The table lists 16 crystals of three elements with their mean nearest-neighbour distance and density, calculated with PBEsol in the unnamed plane-wave code. Only the mean atomic mass is taken from the formula. The other values are calculated.

\begin{tabular}{lrrr}
\hline
crystal & mean nearest-neighbour distance (Å) & mean atomic mass (u) & density (g/cm³) \\
\hline
GeSb2Se4 (R-3m) & 2.75 & 90.29 & 6.401 \\
Rb2SbCl6 (Fm-3m) & 2.75 & 56.16 & 3.246 \\
Ge2SeS (P4/mmm) & 2.73 & 64.07 & 5.240 \\
Cu6PtIr3 (P-6m2) & 2.56 & 115.30 & 14.889 \\
ZrTiSe4 (P2/c) & 2.53 & 75.83 & 5.394 \\
Zn6SeS5 (P-62m) & 2.49 & 52.63 & 5.319 \\
Zn6As3P (R-3m) & 2.46 & 64.80 & 5.577 \\
V12AlSn3 (Fm-3) & 2.44 & 62.15 & 7.151 \\
Ga6Sb5N (Cm) & 2.41 & 86.76 & 5.762 \\
Ba2CuO3 (Immm) & 2.18 & 64.37 & 6.459 \\
SrSnO3 (Imma) & 2.14 & 50.87 & 6.382 \\
V2CN (R-3m) & 2.03 & 31.98 & 6.159 \\
LaAlO3 (Imma) & 2.01 & 42.78 & 6.580 \\
Ga2InN3 (Cm) & 1.98 & 49.38 & 6.482 \\
ZrTi3O8 (Pmm2) & 1.88 & 30.23 & 4.652 \\
BPC2 (Pmm2) & 1.70 & 16.45 & 3.321 \\
\hline
\end{tabular}

Comparing any two crystals, the one with the higher mean atomic mass usually has the larger mean nearest-neighbour distance too. Ga6Sb5N and Rb2SbCl6 go against this tendency: Ga6Sb5N has the higher mean atomic mass (86.76 u against 56.16 u), yet its mean nearest-neighbour distance, 2.41 Å, is smaller than that of Rb2SbCl6, 2.75 Å.